### Longitudinal speed of sound and bulk modulus for a set of crystals of space group Ima2

Given below are longitudinal speed of sound and bulk modulus of 15 crystals of space group Ima2, as calculated with MACE-MPA-0 using MACE.

| crystal | longitudinal speed of sound (km/s) | bulk modulus (GPa) |
|---|---|---|
| NbAg3Te3Se | 2.5 | 20.4 |
| BaSrI2O | 2.9 | 26.0 |
| Ba2ZnBiAs | 2.9 | 31.7 |
| K2MnPI | 3.0 | 18.3 |
| Hf2TeS3 | 3.2 | 36.1 |
| GaAlSb2 | 4.3 | 51.6 |
| In2AsP | 4.3 | 60.7 |
| CoPtB | 4.8 | 255.8 |
| HfTaSi | 5.0 | 188.5 |
| ZrTaSi | 5.4 | 161.1 |
| TiCoMo | 5.7 | 191.8 |
| TiTaSi | 5.8 | 177.4 |
| CoNiB | 6.9 | 246.3 |
| FeNiB | 7.1 | 235.1 |
| FeCoB | 7.5 | 239.5 |

CoPtB has the highest bulk modulus in the table, at 255.8 GPa. K2MnPI has the lowest, at 18.3 GPa. Where the bulk modulus is higher, the longitudinal speed of sound is usually higher as well. Against this trend, the longitudinal speed of sound of CoPtB (4.8 km/s) is lower than that of TiTaSi (5.8 km/s), even though the bulk modulus of CoPtB (255.8 GPa) is higher than that of TiTaSi (177.4 GPa). The mean bulk modulus is 244.2 GPa for the 4 crystals that contain boron and 87.6 GPa for all others.

It is not shown by calculations of this kind that all these crystals can be made. Some have only been described on paper.